The table lists 15 films with (11-20) faces with their ionisation energy, minimum direct gap and electron affinity. Every value comes from my r2SCAN calculations in the unnamed plane-wave code. All structures had been relaxed with PBEsol first, and I used them as they were.

| crystal | crystal structure | film | ionisation energy (eV) | minimum direct gap (eV) | electron affinity (eV) |
|---|---|---|---|---|---|
| ScGaO3(11-20) | R3c | 7.7 Å | 7.0 | 3.46 | 3.5 |
| SiGe2Sn(11-20) | P3m1 | 4.1 Å, H-capped | 5.6 | 3.16 | 2.7 |
| Zn4CdS5(11-20) | R3m | 7.7 Å | 6.3 | 2.73 | 3.6 |
| AlBiO3(11-20) | R3c | 8.0 Å | 5.9 | 2.63 | 3.3 |
| ZnGeO3(11-20) | R-3 | 7.5 Å | 7.5 | 2.55 | 5.0 |
| AlInAs2(11-20) | R3m | 4.2 Å | 5.6 | 2.20 | 3.6 |
| Zn2Cd2TeS3(11-20) | P3m1 | 8.1 Å | 5.6 | 1.98 | 3.7 |
| Si2Ge3Sn(11-20) | P3m1 | 6.1 Å, H-capped | 4.8 | 1.71 | 3.1 |
| ZnHgTeSe(11-20) | R3m | 8.6 Å | 5.5 | 1.26 | 4.3 |
| In2TlP3(11-20) | P3m1 | 8.4 Å | 5.3 | 1.25 | 4.1 |
| SrZn2Sb2(11-20) | P-3m1 | 6.7 Å | 3.9 | 0.98 | 3.2 |
| Ga2AsN(11-20) | R3m | 7.1 Å | 5.1 | 0.81 | 4.3 |
| TaSi3C4(11-20) | P3m1 | 6.3 Å | 4.7 | 0.69 | 4.0 |
| Ga3SbAsP(11-20) | P3m1 | 6.1 Å | 5.2 | 0.56 | 4.8 |
| Y2Sc2Si3(11-20) | P-6m2 | 4.7 Å | 3.5 | 0.17 | 3.4 |

- I see a general trend: a larger minimum direct gap usually comes with a higher ionisation energy.
- An exception I noticed is SiGe2Sn(11-20): its minimum direct gap of 3.16 eV is above the 2.55 eV of ZnGeO3(11-20), but its ionisation energy, 5.6 eV, is lower than the 7.5 eV I get for ZnGeO3(11-20).
- If I take only the 3 crystals that contain oxygen, the minimum direct gap averages 2.88 eV. The others average 1.46 eV.
- ScGaO3(11-20) comes out on top in minimum direct gap at 3.46 eV, while Y2Sc2Si3(11-20) sits at the bottom with 0.17 eV.